Summary of defect formation energy and maximum atomic spin moment in phosphorus vacancies

PBE calculations in Quantum ESPRESSO 7.5 give the defect formation energy and maximum atomic spin moment shown below for 13 phosphorus vacancies.

```
crystal     crystal structure                                                                                      defect  defect formation energy (eV)  max. spin moment of an atom (μB)
MgVPBr                 P4/mmm                                                                 P vacancy, cell of 31 atoms                           1.8                              2.36
Li3PO4                 Pmn2_1                                                                 P vacancy, cell of 31 atoms                          16.1                              1.16
LiP5                   Pna2_1                                                   P vacancy (site 1 of 5), cell of 23 atoms                           1.2                              0.22
BaSr2P2O8                R-3m                                                                 P vacancy, cell of 25 atoms                          13.0                              0.20
AlB4P5                     Cm                                                   P vacancy (site 4 of 5), cell of 29 atoms                           5.0                              0.14
GaAlP2                    R3m                                         P vacancy (next to 3 Al and 1 Ga), cell of 27 atoms                           4.1                              0.13
Al4SbAsP2                  Cm                                                   P vacancy (site 2 of 2), cell of 31 atoms                           3.9                              0.09
GaBP2                     R3m  P vacancy (next to 3 B and 1 Ga), +1% biaxial strain in the (0001) plane, cell of 27 atoms                           3.2                              0.08
Al2In3P5                  R3m                                                   P vacancy (site 3 of 5), cell of 29 atoms                           4.2                              0.07
Al2PN                     R3m                      P vacancy, +0.75% biaxial strain in the (0001) plane, cell of 27 atoms                           1.6                              0.06
Al2AsP                  P-4m2                                                                 P vacancy, cell of 31 atoms                           4.3                              0.05
Al4GaP5                   I-4                                                  P vacancy (next to 4 Al), cell of 29 atoms                           4.3                              0.04
Li3Be4AgP4               I4mm                                                   P vacancy (site 1 of 3), cell of 23 atoms                           2.2                              0.04
```

Here the defect formation energy and the maximum atomic spin moment are not clearly related. Averaged over the 7 crystals that contain aluminium, the maximum atomic spin moment is 0.08 μB. For the rest it is 0.68 μB.

The energies given are for neutral defects and for exchange of atoms with the pure elements.